## Effective hole masses for a set of crystals that contain lanthanum

This table gives effective hole masses for 10 crystals that contain lanthanum. None of these values are measured. They come from PBEsol calculations carried out in CP2K 2026.2. Unlike the other columns, the mean atomic mass follows from the chemical formula and needs no calculation.

| crystal | hole mass (mₑ) | mean atomic mass (u) |
|---|---|---|
| LaY3Ta2Nb2O16 (C2) | 1.92 | 50.39 |
| LaZr2CuO6 (P4/mmm) | 3.03 | 48.09 |
| LaLuSe3 (C2/m) | 0.31 | 110.16 |
| NaLaSn2O6 (I-42m) | 1.30 | 49.53 |
| NaLaZrHfO6 (Cm) | 1.85 | 52.76 |
| LaLuTaNbO8 (P2) | 1.85 | 59.64 |
| La2HfPbO6 (R-3) | 0.90 | 75.95 |
| LaTeF (P4/nmm) | 0.35 | 95.17 |
| LaScAl2O6 (P-3m1) | 1.51 | 33.38 |
| La2HSe2F (P-6m2) | 0.71 | 75.96 |

- Of all the crystals listed, LaZr2CuO6 has the largest effective hole mass, at 3.03 mₑ. The smallest value belongs to LaLuSe3, at 0.31 mₑ.
- Crystals with a larger effective hole mass mostly have a lower mean atomic mass, though this is a tendency and not a strict rule.
- The trend does not hold for LaY3Ta2Nb2O16 and LaScAl2O6. The effective hole mass is 1.92 mₑ for LaY3Ta2Nb2O16 and 1.51 mₑ for LaScAl2O6, while the mean atomic mass is 50.39 u and 33.38 u respectively, so the mean atomic mass of LaY3Ta2Nb2O16 is higher.
- LaLuTaNbO8 and NaLaSn2O6 do not follow the tendency either. Although the effective hole mass of LaLuTaNbO8 is larger (1.85 mₑ versus 1.30 mₑ), LaLuTaNbO8 has a mean atomic mass that is higher than that of NaLaSn2O6, 59.64 u versus 49.53 u.
- If we separate out the 7 crystals that contain oxygen, their mean effective hole mass comes to 1.77 mₑ, against 0.46 mₑ for the rest.